Listed below are the estimated Vickers hardness and Debye temperature of 8 crystals of space group P3m1. All values were obtained from PBEsol calculations in the unnamed code. It cannot be concluded from these calculations that all of the crystals can be made. Some have not been realized outside computation.

| crystal | estimated Vickers hardness (GPa) | elastic Debye temperature (K) |
|---|---|---|
| Ga3SbAsP | 5.9 | 317 |
| Ga3AsPN | 6.7 | 375 |
| GaB2SbP2 | 12.0 | 536 |
| Al2InSbAs2 | 4.3 | 276 |
| In6SbAs4P | 3.7 | 230 |
| Ga5InSb6 | 4.2 | 238 |
| GaInP2 | 5.9 | 345 |
| Al5GaP3N3 | 8.7 | 577 |

With some exceptions, the crystals with a higher Debye temperature are also those with a higher estimated Vickers hardness. Compared with GaB2SbP2, Al5GaP3N3 has a higher Debye temperature (577 K against 536 K) and nevertheless a lower estimated Vickers hardness (8.7 GPa against 12.0 GPa).